# Lattice parameter a, Debye temperature and elastic constant C44 of crystals of space group Pm-3m that contain nitrogen

Here are 14 crystals of space group Pm-3m that contain nitrogen. For each I give the lattice parameter a, Debye temperature and elastic constant C44 as I calculated them at the SevenNet-0 level with SevenNet 0.13.0.

| crystal | a (Å) | elastic Debye temperature (K) | C44 (GPa) |
|---|---|---|---|
| Li3IrN | 3.87 | 250.16 | 9.3 |
| Mg3CdN | 4.41 | 308.60 | 26.1 |
| Mg3GaN | 4.35 | 330.62 | 29.0 |
| Cr3GaN | 3.83 | 406.19 | 29.5 |
| Ca3GeN | 4.83 | 413.09 | 37.3 |
| V3CdN | 3.99 | 419.06 | 45.7 |
| Zr3HfN4 | 4.60 | 494.98 | 75.7 |
| YGa3N4 | 4.50 | 586.71 | 107.3 |
| Ga3InN4 | 4.44 | 593.96 | 152.3 |
| TiGa3N4 | 4.28 | 631.75 | 122.2 |
| Ga3AlN4 | 4.22 | 644.57 | 202.3 |
| ScGa3N4 | 4.35 | 674.20 | 145.1 |
| Sc3TiN4 | 4.45 | 704.99 | 91.8 |
| Sc3AlN4 | 4.42 | 807.64 | 120.7 |

As far as I can see, elastic constant C44 and Debye temperature tend to rise together here. One case that goes against this is Ga3InN4 and Sc3TiN4: Ga3InN4 has the higher elastic constant C44 of the two (152.3 GPa against 91.8 GPa), yet its Debye temperature of 593.96 K is lower than the 704.99 K of Sc3TiN4. The Debye temperature ranges from 250.16 K for Li3IrN up to 807.64 K for Sc3AlN4.